What follows is a table of band gap and electronic permittivity for 8 crystals of three elements, computed with PBE+D2 in Quantum ESPRESSO. The structures were not relaxed with the same method. That step had been done with PBE beforehand. I should add that the mean atomic mass was not calculated in the runs. You get it from the formula alone.

```json
[
  {"crystal": "ScInN2 (R-3m)", "band gap (eV)": 1.87, "mean atomic mass (u)": 47, "electronic relative permittivity": 9.231},
  {"crystal": "ScGaN2 (R-3m)", "band gap (eV)": 1.47, "mean atomic mass (u)": 36, "electronic relative permittivity": 9.043},
  {"crystal": "NaNbO3 (R3m)", "band gap (eV)": 2.45, "mean atomic mass (u)": 33, "electronic relative permittivity": 5.131},
  {"crystal": "KNbO3 (Amm2)", "band gap (eV)": 2.21, "mean atomic mass (u)": 36, "electronic relative permittivity": 5.125},
  {"crystal": "KNbO3 (R3m)", "band gap (eV)": 2.47, "mean atomic mass (u)": 36, "electronic relative permittivity": 5.119},
  {"crystal": "LiIO3 (P6_3)", "band gap (eV)": 3.65, "mean atomic mass (u)": 36, "electronic relative permittivity": 3.625},
  {"crystal": "RbZnF3 (cubic perovskite)", "band gap (eV)": 3.68, "mean atomic mass (u)": 42, "electronic relative permittivity": 2.485},
  {"crystal": "KZnF3 (cubic perovskite)", "band gap (eV)": 3.70, "mean atomic mass (u)": 32, "electronic relative permittivity": 2.357}
]
```

ScInN2 has the highest electronic permittivity in the table, at 9.231. The lowest electronic permittivity belongs to KZnF3, at 2.357. There is a tendency for a higher electronic permittivity to go with a smaller band gap. It is a tendency, not a strict rule. The tendency does not hold for ScInN2 and ScGaN2. Although ScInN2 has a higher electronic permittivity (9.231 against 9.043), its band gap (1.87 eV) is larger than that of ScGaN2 (1.47 eV).